We calculated the surface energy and mean nearest-neighbour distance of 10 films with (001) faces with CHGNet 0.3.0 in the chgnet package, and the table collects the results.

| crystal | crystal structure | film | surface energy (J/m²) | mean nearest-neighbour distance (Å) |
|---|---|---|---|---|
| PbS(001) | rock salt | 12.1 Å | 0.1 | 2.855 |
| SnO2(001) | Pbcn | 5.3 Å | 1.0 | 2.021 |
| MoB(001) | Cmcm | 9.2 Å | 2.1 | 2.049 |
| CsCl(001) | rock salt | 14.2 Å | 0.1 | 3.503 |
| AlGaS3(001) | C2/m | 20.6 Å | 0.4 | 2.297 |
| ZrPt(001) | Cmcm | 10.7 Å | 1.1 | 2.744 |
| Rh3Te4(001) | C2/m | 11.8 Å | 0.5 | 2.600 |
| TiB(001) | Pnma | 4.6 Å | 2.2 | 1.986 |
| Ga(001) | Cmce | 9.3 Å | 0.3 | 2.593 |
| Cu(001) | fcc | 7.1 Å | 1.0 | 2.530 |

SnO2(001) and MoB(001) show that a similar mean nearest-neighbour distance need not mean a similar surface energy. The mean nearest-neighbour distances are 2.021 Å and 2.049 Å, the surface energies 1.0 J/m² and 2.1 J/m². Crystals with a larger mean nearest-neighbour distance mostly have a lower surface energy. ZrPt(001) and AlGaS3(001) go against this tendency: ZrPt(001) has the larger mean nearest-neighbour distance (2.744 Å against 2.297 Å), yet its surface energy, 1.1 J/m², is higher than that of AlGaS3(001), 0.4 J/m².